**Change in volume per atom and distance to the site's neighbours of point defects in crystals that contain rhodium**

This table contains calculated values of the change in volume per atom and distance to the site's neighbours for 8 point defects in crystals that contain rhodium. The calculations were made with PET-OMat-S in UPET 0.3.1.

| crystal | crystal structure | defect | change in volume (%) | mean distance to neighbours (Å) |
|---|---|---|---|---|
| Rh2As | antifluorite | Sb-doped, cell of 24 atoms | 2.05 | 2.587 |
| NaRhO2 | R-3m | 25% Mg, −3% biaxial strain in the (0001) plane | -2.23 | 2.151 |
| RhF3 | R-3c | 4.17% O | -0.23 | 1.874 |
| HfRh3 | Cu3Au type | Mo-doped, cell of 32 atoms | -0.78 | 2.725 |
| YRh2 | cubic Laves | 25% La | 1.70 | 3.198 |
| Al3Rh | Cu3Au type | Ni-doped, cell of 32 atoms | -0.51 | 2.718 |
| Co3Rh2Ru | P3m1 | 8.33% Ni | 0.05 | 2.586 |
| Ti2Co3Rh3 | P-4m2 | 16.7% Ni | 0.09 | 2.607 |

For these crystals, the distance to the site's neighbours shows no clear dependence on the change in volume per atom. The change in volume per atom ranges from -2.23 % for NaRhO2 with 25% Mg to 2.05 % for Sb-doped Rh2As.